## Films that contain gold, calculated surface energy and mean nearest-neighbour distance

The table lists surface energy and mean nearest-neighbour distance for 13 films that contain gold, calculated with PET-OMat-S in UPET.

| crystal | crystal structure | film | surface energy (J/m²) | mean nearest-neighbour distance (Å) |
|---|---|---|---|---|
| AuSnSb(001) | P2_13 | 13.3 Å | 0.3 | 2.7353 |
| InAu3(100) | Pmmn | 7.2 Å | 0.5 | 2.9329 |
| CdAuSb(110) | half-Heusler | 7.1 Å | 0.3 | 2.8119 |
| Mn2AlAu(110) | Pmmm | 4.5 Å | 1.2 | 2.6634 |
| Mn2NiAu(110) | P4/mmm | 6.3 Å | 1.4 | 2.5584 |
| ThAu2Si2(100) | I4/mmm | 6.5 Å | 1.1 | 2.6111 |
| LaAu(010) | Cmcm | 22.7 Å | 0.6 | 3.1410 |
| AlAu(010) | P2_1/m | 8.7 Å | 1.0 | 2.5548 |
| Al5Cu4Au(010) | Cm | 8.2 Å | 1.1 | 2.5000 |
| In2Au(111) | antifluorite | 15.1 Å | 0.5 | 2.8752 |
| LiAuO(100) | I4/mmm | 13.8 Å | 1.6 | 2.0051 |
| AgAu(110) | P4/mmm | 12.3 Å | 0.8 | 2.9013 |
| TiCu2Au(110) | P4/mmm | 8.9 Å | 1.3 | 2.5961 |

Where the mean nearest-neighbour distance is larger, the surface energy is usually lower. Compare LaAu(010) and AuSnSb(001): the mean nearest-neighbour distance is larger for LaAu(010) (3.1410 Å, against 2.7353 Å), but the surface energy is higher (0.6 J/m², against 0.3 J/m²). Of all crystals here, LaAu(010) has the largest mean nearest-neighbour distance and LiAuO(100) the smallest.